The table lists 15 sheets that contain chromium with their ionisation energy and maximum atomic spin moment. All values were calculated with PBEsol in GPAW.

```
crystal,ionisation energy (eV),max. spin moment of an atom (μB)
CrPS4,5.65,2.607
CrCoCl6,6.43,2.627
CrGaS2I2,5.41,2.663
CrAgP2Se6,5.37,2.680
CrCl3,6.48,2.697
CrGaBr6,6.42,2.699
CrBrO,5.15,2.714
CrSBr,5.69,2.722
CrBr2Cl,6.18,2.730
CrBr3,6.11,2.743
CrIBr2,5.89,2.762
CrI3,5.65,2.788
CrSiTe3,4.94,2.818
TiCrCl6,5.16,2.844
CrFeBr6,6.36,3.645
```

Across these crystals, the ionisation energy says little about the maximum atomic spin moment. Of all crystals in the table, CrFeBr6 has the largest maximum atomic spin moment and CrPS4 the smallest. CrGaBr6 and CrFeBr6 have nearly the same ionisation energy, 6.42 eV and 6.36 eV. Their maximum atomic spin moments differ clearly, with 2.699 μB against 3.645 μB.